# Density and effective hole mass for a set of crystals that contain zinc

Below are density and effective hole mass of 11 crystals that contain zinc. They come from r2SCAN calculations run in VASP. Unlike the other columns, the mean atomic mass follows from the formula and was not calculated.

```
crystal         structure  mean atomic mass (u)  density (g/cm³)  hole mass (mₑ)
ZnSnO3                R-3                    46             6.73           2.662
ZnCd2HgSe4             Pm                   101             6.10           0.198
Zn3Cd3Te4SeS           Pm                    96             5.51           0.242
Mg2Zn3Cd2HgTe8         Cm                   106             5.44           0.265
ZnPbS2               P3m1                    84             5.34           0.604
ZnCd4Se2S3            R3m                    77             5.00           0.366
MgZn3O4                Cc                    36             4.98           0.796
Zn2Cd3Se2S3            Cm                    72             4.97           0.332
MgZnCd2Se4            R3m                    79             4.91           0.324
ZnCu2GeS4            Ama2                    49             4.33           0.411
Sr2ZnP2            I4/mmm                    61             3.38           0.451
```

The largest effective hole mass belongs to ZnSnO3. The smallest belongs to ZnCd2HgSe4. As a tendency, a higher mean atomic mass goes with a smaller effective hole mass.

The tendency does not hold for ZnPbS2 and Zn2Cd3Se2S3. ZnPbS2 has a higher mean atomic mass (84 u vs. 72 u). Its effective hole mass is nonetheless larger (0.604 mₑ vs. 0.332 mₑ). Averaged over the 6 crystals that contain cadmium, the effective hole mass is 0.288 mₑ. The remaining crystals give 0.985 mₑ. Some of these crystals exist only on paper. Calculations like these cannot show which of them can be made.